The table below lists the transverse speed of sound, longitudinal speed of sound and volume per atom of 6 crystals that contain titanium, calculated with SevenNet-0 in SevenNet.

| crystal | transverse speed of sound (km/s) | longitudinal speed of sound (km/s) | volume per atom (Å³) |
|---|---|---|---|
| TiTl2F6 (P-3m1) | 1.07 | 2.37 | 17.5 |
| TiMoSi (P-62m) | 2.75 | 6.07 | 15.2 |
| Ba2TiPbO6 (P4mm) | 2.99 | 5.12 | 15.1 |
| Ti3NbSi8 (Amm2) | 3.13 | 6.63 | 14.6 |
| Ba3Ti2TaO9 (P-3m1) | 3.41 | 6.09 | 13.6 |
| Hf2Ti2NbC3N2 (Imm2) | 3.93 | 7.15 | 11.2 |

In this set of crystals, the sequence by volume per atom and the sequence by transverse speed of sound run exactly opposite to each other. The volume per atom ranges from 11.2 Å³ for Hf2Ti2NbC3N2 to 17.5 Å³ for TiTl2F6.